## Point defects in crystals that contain platinum: calculated density of states near the Fermi level and substitution energy

Calculations were carried out with VASP 6.6.1 at the PBEsol level for 11 point defects in crystals that contain platinum. The density of states near the Fermi level and substitution energy obtained are listed below.

| crystal | crystal structure | defect | DOS within 0.4 eV of the Fermi level (states/eV per atom) | substitution energy (eV) |
|---|---|---|---|---|
| AlPt | P2_13 | Pb-doped, cell of 32 atoms | 0.1 | 3.0 |
| Al3Pt2 | P-3m1 | Ni-doped, cell of 30 atoms | 0.2 | 1.1 |
| Pt2SiGe | Pm | Au-doped, cell of 32 atoms | 0.3 | 1.5 |
| Zn3Al2Pt3 | Pm | Pb-doped, cell of 32 atoms | 0.3 | 2.9 |
| Pt2PbO4 | P-1 | Ag-doped, cell of 28 atoms | 0.3 | 1.0 |
| Ni6Pt2Si3Ge | Pm | As-doped, cell of 24 atoms | 0.3 | 1.6 |
| PtGe2 | Pnnm | Bi-doped, cell of 24 atoms | 0.3 | 0.5 |
| Pt2Bi3Sb | R-3 | Al-doped, cell of 24 atoms | 0.4 | 0.6 |
| Ba2SrPt3Sb3 | R32 | Cd-doped, cell of 36 atoms | 0.5 | 1.5 |
| Pt | fcc | Li-doped, cell of 27 atoms | 1.3 | −1.7 |
| Pt7Ir | Cmmm | In-doped, cell of 32 atoms | 1.4 | −1.5 |

The extremes of the substitution energy are given by Pb-doped AlPt with 3.0 eV at the upper end and by Li-doped Pt with −1.7 eV at the lower end. The substitution energy and the density of states near the Fermi level are found to change in opposite directions in most cases.

Not every pair fits. For Cd-doped Ba2SrPt3Sb3 the substitution energy is 1.5 eV and the density of states near the Fermi level is 0.5 states/eV per atom. For Bi-doped PtGe2 they are 0.5 eV and 0.3 states/eV per atom. The density of states near the Fermi level of Cd-doped Ba2SrPt3Sb3 is higher, although its substitution energy is higher. A further exception is observed for Pb-doped Zn3Al2Pt3 and Ni-doped Al3Pt2: the substitution energy of Pb-doped Zn3Al2Pt3 is higher (2.9 eV against 1.1 eV), but its density of states near the Fermi level is higher than that of Ni-doped Al3Pt2 (0.3 states/eV per atom against 0.2 states/eV per atom). For the 3 entries that contain aluminium, the substitution energy averages 2.3 eV. The remaining entries average 0.4 eV. Neutral defects are considered, with energies referred to exchange of atoms with the pure elements.